Effective hole mass and mean nearest-neighbour distance across crystals of space group C2/m

Here are effective hole mass and mean nearest-neighbour distance for 7 crystals of space group C2/m. All values come from PBE calculations run in Quantum ESPRESSO.

```
crystal     hole mass (mₑ)  mean nearest-neighbour distance (Å)
Al4GeO8              4.168                               1.8155
InAg3Bi2O6           1.670                               2.1514
RbKLa2Se4            0.636                               3.1370
Mg4ZnO5              1.253                               2.1249
NaAg4I5              0.538                               3.0695
NaAg4Br5             0.757                               2.9130
LiNbO3               1.657                               1.9730
```

Of all crystals in the table, RbKLa2Se4 has the largest mean nearest-neighbour distance (3.1370 Å) and Al4GeO8 the smallest mean nearest-neighbour distance (1.8155 Å). On the whole, crystals with a larger effective hole mass have a smaller mean nearest-neighbour distance, though not every pair follows this. Compare InAg3Bi2O6 with Mg4ZnO5: effective hole mass is 1.670 mₑ and 1.253 mₑ, mean nearest-neighbour distance is 2.1514 Å and 2.1249 Å. So InAg3Bi2O6 has the larger effective hole mass but the larger mean nearest-neighbour distance.